Using MACE and MACE-MPA-0, we determined the density, formation energy and volume per atom of 16 crystals that contain oxygen. The table summarizes these results. Unlike the other columns, the mean atomic mass was derived from the formula rather than calculated.

| crystal | structure | density (g/cm³) | formation energy (eV/atom) | volume per atom (Å³) | mean atomic mass (u) |
|---|---|---|---|---|---|
| Rb2Hf2O5 | P4/mmm | 6.651 | -2.907 | 16.9 | 67.55 |
| Ba2Ca2HgPd3O8 | P4/mmm | 6.428 | -1.698 | 16.2 | 62.67 |
| CuAgO | Cmme | 6.580 | -0.354 | 15.8 | 62.47 |
| Cu6PbO5 | I4mm | 7.271 | -0.432 | 12.7 | 55.71 |
| LuNbO4 | Cmmm | 7.010 | -3.206 | 13.1 | 55.31 |
| YInPdO4 | I4mm | 6.855 | -1.888 | 12.9 | 53.45 |
| La2YScO6 | P4/mmm | 5.670 | -3.293 | 14.9 | 50.77 |
| Sr2ZrTiO6 | I4/m | 5.116 | -3.333 | 13.3 | 41.03 |
| Zr2TiSnO8 | Pmma | 5.265 | -2.957 | 12.5 | 39.75 |
| YHO | P4/nmm | 4.645 | -2.393 | 12.6 | 35.30 |
| Y2TiSiO7 | Cm | 3.854 | -3.431 | 14.3 | 33.25 |
| AuB3O6 | C2 | 4.384 | -1.865 | 12.3 | 32.54 |
| Ca2ScRuO6 | Fm-3m | 4.220 | -2.518 | 12.7 | 32.22 |
| LiCuO | Cmme | 3.685 | -1.141 | 13.0 | 28.83 |
| Li4ZrO4 | Cmcm | 3.017 | -2.507 | 11.2 | 20.33 |
| SiCO4 | C222_1 | 2.712 | -1.964 | 10.6 | 17.35 |

The data showed a general tendency for the mean atomic mass to be higher where the volume per atom was larger. One deviation concerned Y2TiSiO7 and Cu6PbO5. Although Y2TiSiO7 had the larger volume per atom, with 14.3 Å³ against 12.7 Å³, its mean atomic mass (33.25 u) was lower than that of Cu6PbO5 (55.71 u). The calculations placed Rb2Hf2O5 at the top of the range in volume per atom, with 16.9 Å³, and SiCO4 at the bottom, with 10.6 Å³. A close match in volume per atom between YInPdO4 (12.9 Å³) and LiCuO (13.0 Å³) was not reflected in the mean atomic mass, which was 53.45 u and 28.83 u, respectively.

These results did not indicate whether all listed crystals are accessible in practice, and some of them have been described only on paper.